Listed below are the lattice parameter a, density and formation energy of 6 crystals with the Heusler structure. None of the values is taken from experiment: each was calculated with optB88-vdW, with CP2K 2026.2 used for the runs.

| crystal | a (Å) | density (g/cm³) | formation energy (eV/atom) |
|---|---|---|---|
| AlRu2Mo | 6.136 | 9.3 | −0.285 |
| NbAlRu2 | 6.205 | 9.0 | −0.627 |
| CaCdPt2 | 6.757 | 11.7 | −0.615 |
| CaCdPd2 | 6.769 | 7.8 | −0.616 |
| YPt2Sn | 6.868 | 12.3 | −0.850 |
| CaCdAu2 | 7.004 | 10.6 | −0.637 |

On the whole, a higher formation energy is accompanied by a smaller lattice parameter a, though some exceptions occur. If CaCdPt2 is compared with NbAlRu2, the tendency is seen to be reversed. The formation energy of CaCdPt2 (−0.615 eV/atom) is higher than that of NbAlRu2 (−0.627 eV/atom), whereas its lattice parameter a (6.757 Å) is larger than that of NbAlRu2 (6.205 Å). Of the crystals listed, AlRu2Mo has the highest formation energy (−0.285 eV/atom), while YPt2Sn has the lowest formation energy (−0.850 eV/atom).